This report covers 9 crystals of the WC type. Their formation energy and lattice parameter c were obtained from MACE-MPA-0 calculations carried out with MACE.

```
crystal  formation energy (eV/atom)  c (Å)
NiAu                         0.2082   4.36
RhRu                         0.0312   4.32
ZnCo                         0.0326   4.22
AlP                         -0.1628   3.08
ZrN                         -1.3721   2.91
NbN                         -1.0869   2.88
TaN                         -1.0978   2.83
TiC                         -0.2851   2.73
VN                          -0.9925   2.64
```

The formation energy and the lattice parameter c broadly move together here. Where the formation energy is higher, the lattice parameter c is mostly larger too. The tendency does not hold for TiC and ZrN. The formation energy of TiC is higher, -0.2851 eV/atom compared with -1.3721 eV/atom, but its lattice parameter c, 2.73 Å, is smaller than that of ZrN, 2.91 Å. For the 4 crystals that contain nitrogen, the formation energy averages -1.1373 eV/atom, compared with -0.0352 eV/atom for all the others. Moving one element down its group gives the series VN -0.9925 eV/atom, NbN -1.0869 eV/atom, TaN -1.0978 eV/atom, and the formation energy decreases at every step. The highest formation energy belongs to NiAu (0.2082 eV/atom), the lowest formation energy to ZrN (-1.3721 eV/atom).